**Results for crystals of space group P3_121: longitudinal speed of sound and lattice parameter a**

For 6 crystals of space group P3_121, the table gives the longitudinal speed of sound and lattice parameter a as calculated with PET-OMat-S. The calculations were run in UPET 0.3.1.

```
crystal,longitudinal speed of sound (km/s),a (Å)
GeO2,4.295,5.090
CoPO4,3.954,5.072
SiO2,6.183,5.010
CdTe,3.094,4.627
Te,2.580,4.569
Se,1.951,4.539
```

The highest longitudinal speed of sound in the table belongs to SiO2 (6.183 km/s), and the lowest to Se (1.951 km/s). In this table, a larger lattice parameter a mostly goes along with a higher longitudinal speed of sound. One exception is GeO2 compared with SiO2: its lattice parameter a is larger, 5.090 Å against 5.010 Å, but its longitudinal speed of sound of 4.295 km/s is lower than the 6.183 km/s of SiO2.